## Poisson's ratio, longitudinal speed of sound and Young's modulus across crystals of two elements

The table below lists the Poisson's ratio, longitudinal speed of sound and Young's modulus of 11 crystals of two elements, all calculated with RPBE in GPAW 26.7.0.

```
crystal    structure  Poisson's ratio  longitudinal speed of sound (km/s)  Young's modulus (GPa)
ScN        rock salt            0.186                                 9.7                    359
GeO2          rutile            0.242                                 7.8                    299
HfRu       CsCl type            0.285                                 4.8                    240
InN        rock salt            0.248                                 5.8                    225
ScRu       CsCl type            0.328                                 5.3                    136
SiGe           P-6m2            0.201                                 6.1                    126
NiSi2       fluorite            0.350                                 6.6                    124
ScPt       CsCl type            0.355                                 4.1                    111
HfPt       CsCl type            0.410                                 3.6                     91
SiSn     zinc blende            0.213                                 4.9                     89
LaBi       rock salt            0.263                                 3.2                     62
```

Of all the entries, LaBi has the lowest Young's modulus (62 GPa), while ScN has the highest (359 GPa). Young's modulus and longitudinal speed of sound broadly move in the same direction in this set: a higher Young's modulus tends to come with a higher longitudinal speed of sound. Compare HfRu with NiSi2. Although HfRu has the higher Young's modulus, 240 GPa against 124 GPa, its longitudinal speed of sound of 4.8 km/s is lower than that of NiSi2, 6.6 km/s.